### Effective electron mass and band gap for a set of crystals that contain tellurium

For 8 crystals that contain tellurium, the table gives the effective electron mass and band gap as obtained from SCAN calculations carried out with VASP. These calculations start from structures relaxed with rev-vdW-DF2, not with the method used for the properties themselves.

| crystal | structure | electron mass (mₑ) | band gap (eV) |
|---|---|---|---|
| Ge2BiSbTe5 | P3m1 | 0.102 | 0.309 |
| SnPbTeS | Pmn2_1 | 0.221 | 0.348 |
| BiSbTeSeS | Cm | 0.404 | 0.465 |
| Bi2Sb2TeSe3S2 | Cm | 0.244 | 0.552 |
| BiSbTe2S | Cm | 0.199 | 0.575 |
| WMoTe3Se | Imm2 | 0.626 | 0.655 |
| Mo4Te2SeS5 | Cm | 0.638 | 0.655 |
| WMoTe4 | P-6m2 | 0.454 | 0.801 |

The largest band gap in the table belongs to WMoTe4 (0.801 eV), the smallest to Ge2BiSbTe5 (0.309 eV). There is a general tendency in the table for the effective electron mass to be larger when the band gap is larger. BiSbTe2S and BiSbTeSeS show that the rule can fail. The band gap is larger for BiSbTe2S (0.575 eV) than for BiSbTeSeS (0.465 eV), whereas the effective electron mass is smaller for BiSbTe2S (0.199 mₑ) than for BiSbTeSeS (0.404 mₑ).